Computed density, minimum optical phonon frequency and estimated Vickers hardness in crystals of space group Cm that contain phosphorus

Here you find 12 crystals of space group Cm that contain phosphorus with their density, minimum optical phonon frequency and estimated Vickers hardness, all calculated with MACE-MPA-0 using MACE.

| crystal | density (g/cm³) | min. optical phonon at Γ (cm⁻¹) | estimated Vickers hardness (GPa) |
|---|---|---|---|
| B4SbAsP2 | 4.521 | 109.9 | 10.23 |
| AlB5As2P4 | 3.627 | 129.8 | 9.53 |
| Al5GaP3N3 | 3.122 | 79.2 | 6.54 |
| AlGa5As2P4 | 4.140 | 78.5 | 6.36 |
| Al2GaIn2P5 | 3.671 | 68.3 | 5.77 |
| Al5As4P | 3.389 | 93.2 | 5.54 |
| Al3AsPN | 3.192 | 67.9 | 5.48 |
| Al4SbAsP2 | 3.278 | 75.0 | 5.14 |
| AlGa5AsP5 | 3.948 | 62.2 | 5.06 |
| Ga4SbAsP2 | 4.720 | 59.8 | 4.90 |
| In3SbAsP | 5.210 | 39.2 | 3.02 |
| GaIn4Sb4P | 5.341 | 40.6 | 2.95 |

No crystal in the table has a minimum optical phonon frequency above that of AlB5As2P4 (129.8 cm⁻¹) or below that of In3SbAsP (39.2 cm⁻¹). I see a tendency for minimum optical phonon frequency and estimated Vickers hardness to go up together, with some exceptions. Among the exceptions I count Al5As4P and AlGa5As2P4. Here the crystal with the higher minimum optical phonon frequency, Al5As4P (93.2 cm⁻¹ against 78.5 cm⁻¹), has the lower estimated Vickers hardness (5.54 GPa against 6.36 GPa). I split the table into the 3 crystals that contain indium and the remaining ones. Their mean minimum optical phonon frequencies are 49.4 cm⁻¹ and 83.9 cm⁻¹. Along B4SbAsP2 109.9 cm⁻¹, Al4SbAsP2 75.0 cm⁻¹, Ga4SbAsP2 59.8 cm⁻¹ only one element is replaced, each time by the next one down the same group, and the minimum optical phonon frequency goes down every time.